I ran PBEsol calculations in VASP for 7 crystals of space group P-6m2, and the table gives the resulting bulk modulus, longitudinal speed of sound and heat capacity at 300 K.

```
crystal  bulk modulus (GPa)  longitudinal speed of sound (km/s)  isobaric heat capacity at 300 K (J/(K·mol of atoms))
BaScGeH               50.45                               4.271                                                    21
CaScGeH               58.64                               5.176                                                    21
Al2NiCu              136.67                               6.310                                                    23
NiRu2Mo              285.57                               6.311                                                    25
ZrWC2                308.23                               6.846                                                    18
Ta2NbN3              355.99                               7.297                                                    19
Ta2VN3               353.85                               7.399                                                    18
```

Ta2NbN3 had the highest bulk modulus in the table (355.99 GPa), and BaScGeH had the lowest bulk modulus (50.45 GPa). Crystals with a higher longitudinal speed of sound mostly had a higher bulk modulus as well. One exception was Ta2VN3: its longitudinal speed of sound was higher than that of Ta2NbN3 (7.399 km/s against 7.297 km/s), yet its bulk modulus was lower (353.85 GPa against 355.99 GPa).